### Calculated values of electron affinity and band gap for films with (100) faces

The electron affinity and band gap of 17 films with (100) faces are listed in the table below. All values were calculated with LDA in VASP 6.6.1. The calculations were carried out on structures that had already been relaxed with r2SCAN.

```
crystal        crystal structure             film  electron affinity (eV)  band gap (eV)
YClO(100)                 P4/nmm            7.7 Å                   2.481            4.5
YOF(100)                  P4/nmm            3.8 Å                   1.832            4.2
SiGe(100)                   Iba2  6.8 Å, H-capped                   3.800            0.6
ThSeO(100)                P4/nmm           10.0 Å                   3.207            1.4
Cd5Te4Se(100)              I-4m2            9.1 Å                   4.344            1.2
Ga5AsP3N(100)               Imm2            7.5 Å                   4.731            0.4
SiO2(100)               I4_1/amd            7.0 Å                   2.983            4.4
GeSn(100)                   Pmna  4.3 Å, H-capped                   3.649            1.4
ScTaO4(100)                I-4m2            3.9 Å                   3.578            4.1
ScIn2N3(100)              Cmc2_1           10.7 Å                   4.625            1.1
MgZn2Te3(100)               Imm2           10.9 Å                   3.732            1.8
Ag2S3(100)                  Fdd2            9.0 Å                   4.947            0.8
Ga3As2P(100)               I-4m2            6.0 Å                   5.103            0.2
In3SbAsP(100)               Imm2            8.7 Å                   4.355            0.5
Li2CN2(100)               I4/mmm            3.7 Å                   1.599            3.6
TiGeO4(100)              P-42_1m            6.8 Å                   6.031            2.2
AlInAs2(100)              Pmn2_1            6.2 Å                   4.820            0.7
```

An inverse relation between band gap and electron affinity is seen: the crystals with a larger band gap mostly show a smaller electron affinity. The tendency does not hold for TiGeO4(100) and SiGe(100). With a band gap of 2.2 eV, TiGeO4(100) exceeds SiGe(100) (0.6 eV), but its electron affinity, 6.031 eV, is larger than that of SiGe(100), 3.800 eV.